### Mean nearest-neighbour distance and density of states near the Fermi level for a set of crystals of space group R3m

This table gives mean nearest-neighbour distance and density of states near the Fermi level for 9 crystals of space group R3m. None of these values are measured. They come from PBE calculations carried out in VASP.

| crystal | mean nearest-neighbour distance (Å) | DOS within 0.2 eV of the Fermi level (states/eV per atom) |
|---|---|---|
| ZnGeAsP | 2.409 | 0.23 |
| Si3Ge3Sn2 | 2.485 | 0.05 |
| TaC | 2.086 | 0.43 |
| TiAlWC | 2.283 | 0.61 |
| Cu3SbSe4 | 2.438 | 0.60 |
| BiFeO3 | 1.982 | 0.57 |
| InCuO2 | 2.080 | 0.40 |
| TiTaC2 | 2.063 | 0.36 |
| MgCu4S5 | 2.281 | 0.80 |

The mean nearest-neighbour distance is largest for Si3Ge3Sn2 (2.485 Å) and smallest for BiFeO3 (1.982 Å). The density of states near the Fermi level and the mean nearest-neighbour distance do not appear to be related in any clear way for these crystals.